Films that contain germanium: computed mean nearest-neighbour distance and surface energy

Calculations with MACE-MPA-0, carried out in MACE, give the mean nearest-neighbour distance and surface energy of the 13 films that contain germanium listed below.

| crystal | crystal structure | film | mean nearest-neighbour distance (Å) | surface energy (J/m²) |
|---|---|---|---|---|
| W3Si5Ge(010) | Fmm2 | 20.5 Å | 2.5729 | 2.001 |
| Ni2SiGe(100) | Pmn2_1 | 6.8 Å | 2.3011 | 1.586 |
| ZnGeN2(100) | Pna2_1 | 10.9 Å | 1.8852 | 1.507 |
| TiNiSiGe(100) | Pmn2_1 | 7.7 Å | 2.4271 | 1.353 |
| GeO2(100) | Pbcn | 4.3 Å | 1.7872 | 1.179 |
| NiPdGe2(100) | Pmn2_1 | 7.0 Å | 2.4154 | 1.149 |
| PtGe(010) | Pnma | 5.5 Å | 2.4909 | 1.030 |
| CoAuSiGe(100) | Pmn2_1 | 5.4 Å | 2.3263 | 0.955 |
| SiGeO4(110) | C222_1 | 15.2 Å | 1.6534 | 0.915 |
| Si2GeC(11-20) | R3m | 3.5 Å | 1.9359 | 0.844 |
| CaBe2Ge2(100) | P4/nmm | 6.0 Å | 2.4783 | 0.832 |
| NbMnGe4(100) | C2/m | 4.2 Å | 2.6375 | 0.813 |
| ZrGeO4(010) | Cmmm | 6.7 Å | 1.9235 | 0.715 |

Judging from these values, surface energy and mean nearest-neighbour distance are not related in any evident manner. With 2.001 J/m², W3Si5Ge(010) shows the highest surface energy of the set, whereas ZrGeO4(010), at 0.715 J/m², shows the lowest surface energy.